The distance to the site's neighbours, maximum gap near the Fermi level and change in volume per atom given below for 10 point defects in crystals that contain silicon come from calculations with PBE in VASP 6.6.1.

| crystal | crystal structure | defect | mean distance to neighbours (Å) | max. gap near the Fermi level (eV) | change in volume (%) |
|---|---|---|---|---|---|
| Si2GeO6 | C2 | 25% Al | 1.7482 | 4.1 | 6.15 |
| SiO2 | rutile | 12.5% N | 1.8237 | 3.4 | 1.67 |
| Si3Ge3N8 | P31c | Sn-doped, cell of 28 atoms | 2.0038 | 2.8 | 4.39 |
| SiGeO4 | Cmmm | Sn-doped, cell of 24 atoms | 2.0208 | 2.4 | 3.98 |
| ZnSiO3 | R32 | B-doped, cell of 40 atoms | 2.1080 | 2.8 | 1.56 |
| Si2GeN4 | Imma | In-doped, cell of 28 atoms | 2.1360 | 1.4 | 3.22 |
| Al2SiO5 | P-1 | Sn-doped, cell of 32 atoms | 2.1894 | 3.2 | 5.52 |
| Si3N4 | Fd-3m | Bi-doped, cell of 28 atoms | 2.1902 | 0.5 | 7.55 |
| SiGe | Imm2 | 10% As | 2.5211 | 0.4 | 0.23 |
| Si | P6_3/mmc | Bi-doped, cell of 36 atoms | 2.6573 | 0.3 | 2.08 |

Of all the crystals listed, Bi-doped Si has the largest distance to the site's neighbours (2.6573 Å) and Si2GeO6 with 25% Al the smallest (1.7482 Å). The distance to the site's neighbours tends to run against the maximum gap near the Fermi level, being smaller for most crystals whose maximum gap near the Fermi level is larger. Sn-doped Al2SiO5 and Sn-doped SiGeO4 run against this tendency. Although the maximum gap near the Fermi level of Sn-doped Al2SiO5 is larger, 3.2 eV as against 2.4 eV, its distance to the site's neighbours (2.1894 Å) is larger than that of Sn-doped SiGeO4 (2.0208 Å). The mean distance to the site's neighbours is 1.9780 Å among the 5 crystals that contain oxygen and 2.3017 Å among those that do not.